For 17 crystals that contain nitrogen, the volume per atom and density were computed with PBE. The program used was the unnamed code. The table summarises the results.

```
crystal	structure	volume per atom (Å³)	density (g/cm³)
Mg3Sn3N	P3m1	21.3	4.9
Ga2InN3	I-4m2	13.1	6.3
Al7BN8	P3m1	10.0	3.2
Zn2SiN2	P6/mmm	15.9	3.9
MnCo2N2	P-3m1	9.2	7.3
Hf5AlN6	P4/mmm	11.4	12.2
NbGa2N2	P4/mmm	19.3	4.5
TaN	CsCl type	10.4	15.5
Lu5N	P6/mmm	25.1	9.8
GaN	P4_2/mnm	12.3	5.7
Ti3NO2	P-62m	9.8	5.4
W4N	P-4m2	14.3	17.5
Zn2N	P3m1	14.4	5.5
Ga2PN	I-42d	15.8	4.9
AlN	Fdd2	9.8	3.5
Al2InN3	P3m1	12.4	4.7
Al4N3	P1	11.8	3.0
```

The volume per atom does not follow the density in any clear way here. Density can be written as the mean atomic mass divided by the volume per atom. Using u for the mass and Å³ for the volume, the density in g/cm³ is this ratio times 1.6605. The density ranges from 3.0 g/cm³ for Al4N3 to 17.5 g/cm³ for W4N.